**Crystals of four elements, mean nearest-neighbour distance and effective hole mass**

The table gives mean nearest-neighbour distance and effective hole mass for 9 crystals of four elements, calculated with MS2 in GPAW. Unlike the other columns, mean atomic mass is taken from the formula, not calculated.

```
crystal     structure  mean nearest-neighbour distance (Å)  mean atomic mass (u)  hole mass (mₑ)
Al4SeC2S          I-4                               2.0800                    30            0.47
AlGaAg2Te4        I-4                               2.6593                   103            0.23
Zn4TeSeS2          Cm                               2.3925                    67            0.34
Li2ScBiS4        C2/m                               2.6324                    50            0.68
GaIn2AsP2        Imm2                               2.4530                    73            0.17
AlGaCdTe4         I-4                               2.6559                   103            0.32
B4Sb2AsP        I-42m                               2.0672                    49            0.26
AlGaAg2Se4        I-4                               2.4632                    79            0.37
Cs2AlGaS4          C2                               2.6217                    61            2.20
```

A higher mean atomic mass tends to go with a larger mean nearest-neighbour distance, though not without exceptions. GaIn2AsP2 and Li2ScBiS4 go against this tendency. The mean atomic mass of GaIn2AsP2 is 73 u and that of Li2ScBiS4 is 50 u, but the mean nearest-neighbour distance of GaIn2AsP2, 2.4530 Å, is smaller than that of Li2ScBiS4, 2.6324 Å.